**Computed values of shear modulus, c-axis product of resistivity and mean free path and elastic constant C33 for crystals of two elements**

In the table that follows, 8 crystals of two elements are listed together with their shear modulus, c-axis product of resistivity and mean free path and elastic constant C33, as calculated with r2SCAN in the unnamed plane-wave code.

| crystal | shear modulus (GPa) | c-axis product of resistivity and mean free path (×10⁻¹⁶ Ω m²) | C33 (GPa) |
|---|---|---|---|
| NbW3 (P4/mmm) | 125.97 | 9.535 | 489.0 |
| AgRu3 (P4/mmm) | 106.58 | 9.669 | 292.6 |
| Nb2W3 (I4/mmm) | 103.64 | 10.316 | 415.1 |
| NbMo2 (I4/mmm) | 102.16 | 9.767 | 412.9 |
| TaAs2 (I4/mmm) | 86.74 | 7.710 | 259.7 |
| NbAs (NiAs type) | 61.62 | 24.477 | 251.1 |
| PtSb (NiAs type) | 34.48 | 11.205 | 242.3 |
| LaCu2 (P6/mmm) | 16.89 | 15.711 | 83.3 |

Among the crystals listed, NbAs has the largest c-axis product of resistivity and mean free path, at 24.477 ×10⁻¹⁶ Ω m², whereas the smallest c-axis product of resistivity and mean free path, 7.710 ×10⁻¹⁶ Ω m², belongs to TaAs2. In general, a larger c-axis product of resistivity and mean free path is accompanied by a lower shear modulus, although the relation is not strict. Comparison of AgRu3 with TaAs2 shows a departure from this pattern. The c-axis product of resistivity and mean free path of AgRu3 is larger (9.669 ×10⁻¹⁶ Ω m² compared with 7.710 ×10⁻¹⁶ Ω m²), whereas its shear modulus is higher (106.58 GPa compared with 86.74 GPa).